### Calculated volume per atom, formation energy and band gap for crystals that contain zinc

Listed here are 11 crystals that contain zinc with their volume per atom, formation energy and band gap. These are calculated values, obtained with rev-vdW-DF2 in CP2K, not measurements. The mean atomic mass listed here follows from the formula alone and is not an output of the calculations.

```
crystal             volume per atom (Å³)  formation energy (eV/atom)  mean atomic mass (u)  band gap (eV)
ZnCdHg2Te4 (Pmm2)                  34.67                     -0.2244                136.17          0.000
ZnTe (zinc blende)                 29.53                     -0.4241                 96.49          0.939
ZnCd3Se4 (P3m1)                    28.11                     -0.5976                 89.81          0.411
Zn3SnTe4 (P4/mmm)                  26.74                     -0.1794                103.16          0.000
ZnCdSe2 (R3m)                      26.53                     -0.6081                 83.93          0.468
Zn3SnSe4 (P4/mmm)                  21.69                     -0.3973                 78.84          0.000
Mg3Zn (Cu3Au type)                 20.65                     -0.0039                 34.57          0.000
Mg2ZnAg (Heusler)                  18.24                     -0.1437                 55.47          0.000
ZnS (P6_222)                       18.14                     -0.7703                 48.72          1.321
ZnS (NiAs type)                    16.76                     -0.6308                 48.72          0.294
ZnSnN2 (Pna2_1)                    14.07                     -0.0203                 53.03          0.193
```

As a rule, crystals with a higher formation energy have a smaller band gap, though the tendency is not strict. ZnTe and ZnS (NiAs type) show an exception. The formation energy is higher for ZnTe (-0.4241 eV/atom, against -0.6308 eV/atom for ZnS (NiAs type)), yet the band gap of ZnTe is larger: 0.939 eV against 0.294 eV.